Given: the formation energy and mean nearest-neighbour distance of 11 crystals that contain lanthanum, as calculated with PBE in VASP.

```
crystal     structure  formation energy (eV/atom)  mean nearest-neighbour distance (Å)
La2CrO4        I4/mmm                       −2.79                               2.1057
Ba2LaTaO6      P4/mmm                       −2.85                               2.2869
La3ScAg4        Im-3m                       −0.22                               3.2403
La3PrCl4O4       I4mm                       −3.17                               2.6377
LaAlGe         I4_1md                       −0.72                               2.7526
NaLaHf2O6       Fm-3m                       −3.19                               2.2228
LaAl2BiO6      P4/nbm                       −2.68                               2.0331
La3SeS2          Immm                       −2.10                               2.9410
LaLuTa2O8          P2                       −3.26                               1.9996
LaPt2Si2       P4/nmm                       −1.12                               2.6310
LaAlSi2O7        C2/m                       −3.03                               1.7201
```

The largest mean nearest-neighbour distance belongs to La3ScAg4, at 3.2403 Å, and the smallest mean nearest-neighbour distance to LaAlSi2O7, at 1.7201 Å. As a tendency, the mean nearest-neighbour distance is larger where the formation energy is higher. Compare LaAl2BiO6 and La3PrCl4O4: LaAl2BiO6 has the higher formation energy (−2.68 eV/atom, −3.17 eV/atom), but the smaller mean nearest-neighbour distance (2.0331 Å, 2.6377 Å). Whether all these crystals can be made is not shown by such calculations, and some of them exist only on paper.